Listed below are the maximum atomic spin moment and gap between filled and empty levels of 11 nickel-doped crystals. All values are calculated, with HSE06 as the method and the unnamed code as the program. Structural relaxation had been carried out in advance with r2SCAN, and the resulting geometries were used as given.

| crystal | crystal structure | defect | max. spin moment of an atom (μB) | gap between filled and empty levels (eV) |
|---|---|---|---|---|
| LiNbO3 | R3c | Ni-doped, cell of 40 atoms | 1.69 | 0.00 |
| Cu2ZnSnSe4 | I-4 | Ni-doped, cell of 40 atoms | 1.51 | 0.00 |
| Cu2ZnSnS4 | I-4 | Ni-doped, cell of 40 atoms | 1.58 | 0.00 |
| GaCuHg2Se4 | I-4 | Ni-doped, cell of 40 atoms | 1.53 | 0.30 |
| InP | zinc blende | Ni-doped, cell of 32 atoms | 1.47 | 0.48 |
| Ge3N4 | P6_3/m | Ni-doped, cell of 42 atoms | 1.95 | 0.70 |
| AlGa3P4 | P-43m | Ni-doped, cell of 32 atoms | 1.42 | 0.71 |
| Zn2CdO3 | Cmc2_1 | Ni-doped, cell of 24 atoms | 1.66 | 1.20 |
| LiAuF6 | R-3 | Ni-doped, cell of 32 atoms | 0.74 | 1.31 |
| Mg2ZnCd3O6 | Cm | Ni-doped, cell of 24 atoms | 1.64 | 1.65 |
| ZnH2O2 | – | Ni-doped, sheet, cell of 45 atoms | 1.73 | 3.54 |

The values of gap between filled and empty levels and maximum atomic spin moment do not appear to be related in any systematic way here.